In the following table, 7 crystals that contain tin are compared by their formation energy and band gap. These values come from calculations with PBEsol in GPAW. The column with the mean atomic mass follows from the formula alone and is not a calculated result.

| crystal | structure | formation energy (eV/atom) | band gap (eV) | mean atomic mass (u) |
|---|---|---|---|---|
| GeSnO4 | P321 | −1.432 | 2.271 | 43 |
| Nb2SnPb3O9 | P-3m1 | −1.847 | 1.237 | 71 |
| Si4GeSn | C222_1 | 0.079 | 0.321 | 51 |
| Si11Sn | P-4m2 | 0.051 | 0.182 | 36 |
| GaSn11 | Cm | −0.019 | 0.000 | 115 |
| NiSnSb2 | R3m | 0.110 | 0.000 | 105 |
| Co2Cu3AgSn2 | R3m | 0.155 | 0.000 | 82 |

When the crystals are compared, those with a larger band gap usually show a lower mean atomic mass, though there may be exceptions. An exception is Nb2SnPb3O9: its band gap is larger than that of Si11Sn (1.237 eV against 0.182 eV), yet its mean atomic mass is higher (71 u against 36 u).